**Gap between filled and empty levels, maximum shift of a host atom and defect formation energy of sulfur interstitials**

Using VASP with PBEsol, we calculated the gap between filled and empty levels, maximum shift of a host atom and defect formation energy of 8 sulfur interstitials. The table summarises these values.

| crystal | crystal structure | defect | gap between filled and empty levels (eV) | max. shift of a host atom (Å) | defect formation energy (eV) |
|---|---|---|---|---|---|
| NaS | P6_3/mmc | S interstitial, +1% biaxial strain in the (0001) plane, cell of 33 atoms | 1.29 | 1.32 | 2.24 |
| ZnGa2S4 | I-4 | S interstitial, cell of 36 atoms | 1.83 | 1.21 | 1.94 |
| MnCr2S4 | spinel | S interstitial, cell of 29 atoms | 0.08 | 1.18 | 1.49 |
| ZnS | zinc blende | S interstitial, cell of 33 atoms | 1.68 | 1.05 | 3.98 |
| Zn4Te3S | P-43m | S interstitial, cell of 33 atoms | 1.25 | 1.04 | 0.94 |
| Pb5Se2S3 | R-3m | S interstitial, cell of 31 atoms | 0.37 | 1.01 | 1.28 |
| Cd5Te2SeS2 | R3m | S interstitial, cell of 31 atoms | 0.17 | 0.94 | 0.92 |
| Al2S3 | R-3c | S interstitial, cell of 31 atoms | 1.55 | 0.78 | 2.66 |

There is a general tendency for the gap between filled and empty levels to be larger in crystals whose defect formation energy is higher. Not every pair follows this. Although the S interstitial in MnCr2S4 has a higher defect formation energy than the S interstitial in Zn4Te3S (1.49 eV against 0.94 eV), its gap between filled and empty levels is smaller (0.08 eV against 1.25 eV).

Likewise, the S interstitial in Al2S3 and the S interstitial in ZnGa2S4 do not follow the tendency. With 2.66 eV, the defect formation energy of the S interstitial in Al2S3 is higher than the 1.94 eV of the S interstitial in ZnGa2S4, but its gap between filled and empty levels of 1.55 eV is smaller than the 1.83 eV found for the S interstitial in ZnGa2S4. The largest gap between filled and empty levels in the table belongs to the S interstitial in ZnGa2S4 (1.83 eV). The smallest gap between filled and empty levels belongs to the S interstitial in MnCr2S4 (0.08 eV). The defects are neutral, and their energies refer to atoms exchanged with the pure elements.